In the following table, 9 crystals of space group Cmmm are compared by their lattice parameter c, density and entropy at 298 K, as calculated with PBEsol in Quantum ESPRESSO 7.5.

<table>
<tr><th>crystal</th><th>c (Å)</th><th>density (g/cm³)</th><th>entropy at 298 K (J/(K·mol of atoms))</th></tr>
<tr><td>Si3GeO8</td><td>5.47</td><td>4.78</td><td>9.59</td></tr>
<tr><td>Si3SnO8</td><td>5.67</td><td>5.16</td><td>11.23</td></tr>
<tr><td>Si2GeSnO8</td><td>5.75</td><td>5.60</td><td>12.57</td></tr>
<tr><td>VAl</td><td>4.03</td><td>4.68</td><td>22.72</td></tr>
<tr><td>NbAl</td><td>4.22</td><td>6.08</td><td>26.20</td></tr>
<tr><td>VMo</td><td>4.20</td><td>8.67</td><td>26.34</td></tr>
<tr><td>TaAl</td><td>4.19</td><td>10.58</td><td>29.15</td></tr>
<tr><td>WMo</td><td>4.45</td><td>15.00</td><td>30.60</td></tr>
<tr><td>TaMo</td><td>4.44</td><td>14.10</td><td>32.34</td></tr>
</table>

In most cases, a crystal with a higher density than another also has the higher entropy at 298 K of the two. Against this tendency, the entropy at 298 K of Si3SnO8 is lower than that of VAl, 11.23 J/(K·mol of atoms) as opposed to 22.72 J/(K·mol of atoms), even though Si3SnO8 has the higher density of the two (5.16 g/cm³ as opposed to 4.68 g/cm³). Taken as a group, the 3 crystals that contain oxygen average 11.13 J/(K·mol of atoms) in entropy at 298 K. The others average 27.89 J/(K·mol of atoms).